For 7 point defects in crystals that contain sulfur, the defect formation energy, gap between filled and empty levels and maximum shift of a host atom were calculated with PBEsol using the unnamed code, and the table gives the results.

```
crystal     crystal structure                                                                      defect  defect formation energy (eV)  gap between filled and empty levels (eV)  max. shift of a host atom (Å)
Be4CdSe2S3                R3m                            Se-on-S antisite (site 1 of 3), cell of 40 atoms                         0.475                                       2.1                          0.087
SiSnSe2S2                  C2  Si-on-Sn antisite, +3% biaxial strain in the (001) plane, cell of 30 atoms                        -0.438                                       1.7                          0.288
K2HfSb2S6                 P-3                                            S interstitial, cell of 34 atoms                         0.717                                       1.5                          0.430
Bi2SO2                 I4/mmm                                                 O vacancy, cell of 24 atoms                         3.364                                       0.8                          0.053
Ge3Sn3Te5S                 P1                                 Sn vacancy (next to 6 Te), cell of 23 atoms                         0.729                                       0.0                          0.408
RbInS2                 I4/mcm                                           In interstitial, cell of 33 atoms                         3.528                                       0.0                          1.413
Ta4SeS3N4                I4mm                                                 N vacancy, cell of 23 atoms                         1.250                                       0.0                          0.104
```

In most pairs, the crystal with the larger gap between filled and empty levels has the lower defect formation energy. The O vacancy in Bi2SO2 and the Sn vacancy in Ge3Sn3Te5S run against this tendency: the O vacancy in Bi2SO2 has the larger gap between filled and empty levels (0.8 eV against 0.0 eV), yet its defect formation energy is higher, 3.364 eV against 0.729 eV. Defect energies are for neutral defects and for atoms exchanged with the pure elements.